I ran PET-OMat-S calculations in UPET for 9 crystals that contain gallium. The table gives their density and volume per atom. The mean atomic mass was not calculated. It is read off from the formula of each crystal.

```
crystal       structure  density (g/cm³)  volume per atom (Å³)  mean atomic mass (u)
Ga5InN6            P31m             6.11                 12.40                    46
AlGa2P2N           Imm2             3.92                 17.12                    40
GaSi              I-4m2             4.71                 17.25                    49
CaGa3Si            I4mm             4.54                 20.27                    55
GaSb               Immm             6.60                 24.10                    96
Ga4InAs5           Imm2             5.12                 24.92                    77
Al3Ga2Sb5            C2             4.57                 30.16                    83
CsRb3Ga4S8           C2             3.08                 31.16                    58
Ga4In8Sb10PN       P3m1             5.35                 31.83                   103
```

Ga4In8Sb10PN comes out with the largest volume per atom, 31.83 Å³. At the other end is Ga5InN6, with 12.40 Å³. Crystals with a higher mean atomic mass mostly have a larger volume per atom as well. It is a tendency, not a strict rule.

Against this, GaSb has a higher mean atomic mass than CsRb3Ga4S8 (96 u against 58 u). Its volume per atom, 24.10 Å³, is smaller than that of CsRb3Ga4S8, 31.16 Å³. The mean volume per atom is 28.70 Å³ for the 3 crystals that contain antimony. It is 20.52 Å³ for all others.